**Results for films that contain lithium: electron affinity and minimum direct gap**

Below are the electron affinity and minimum direct gap of 14 films that contain lithium. All values come from calculations with PBE in GPAW.

| crystal | crystal structure | film | electron affinity (eV) | minimum direct gap (eV) |
|---|---|---|---|---|
| Li2CO3(001) | C2/c | 5.8 Å | 0.453 | 5.4 |
| CsLiBr2(100) | P4/nmm | 10.5 Å | 1.758 | 4.2 |
| NaLiC2(100) | Imm2 | 8.1 Å | 0.979 | 3.6 |
| LiMgH3(11-20) | R3c | 7.4 Å | 2.379 | 3.2 |
| LiCuHBr(11-20) | R3m | 7.5 Å | 2.565 | 2.6 |
| LiCuCl2(11-20) | P3m1 | 3.9 Å | 2.630 | 2.5 |
| Li2Te(311) | antifluorite | 11.8 Å | 2.350 | 2.3 |
| Li2PdH4(101) | I4/mmm | 7.4 Å | 3.531 | 2.2 |
| LiInTe2(110) | I-42d | 9.2 Å | 3.927 | 1.7 |
| LiAg3Cl4(100) | C2/m | 19.1 Å | 4.425 | 1.6 |
| Li3P(11-20) | P6_3/mmc | 4.2 Å | 2.271 | 0.8 |
| Na2LiGaAs2(110) | Cmce | 13.9 Å | 3.404 | 0.8 |
| LiZnSb(10-10) | P6_3mc | 7.7 Å | 3.695 | 0.5 |
| Li2AgSb(100) | Cmcm | 8.1 Å | 2.988 | 0.5 |

On the whole, the electron affinity and the minimum direct gap move in opposite directions: where the electron affinity is larger, the minimum direct gap is mostly smaller. Not every pair follows the tendency. LiCuCl2(11-20) has the larger electron affinity (2.630 eV, compared with 2.271 eV for Li3P(11-20)), yet its minimum direct gap is larger (2.5 eV, compared with 0.8 eV).

The tendency is broken once more by LiInTe2(110) and Li2AgSb(100). For LiInTe2(110) we find an electron affinity of 3.927 eV, and for Li2AgSb(100) one of 2.988 eV, so LiInTe2(110) has the larger electron affinity. Its minimum direct gap, however, is 1.7 eV and therefore larger than the 0.5 eV found for Li2AgSb(100). Of the crystals in the table, LiAg3Cl4(100) has the largest electron affinity (4.425 eV) and Li2CO3(001) has the smallest electron affinity (0.453 eV).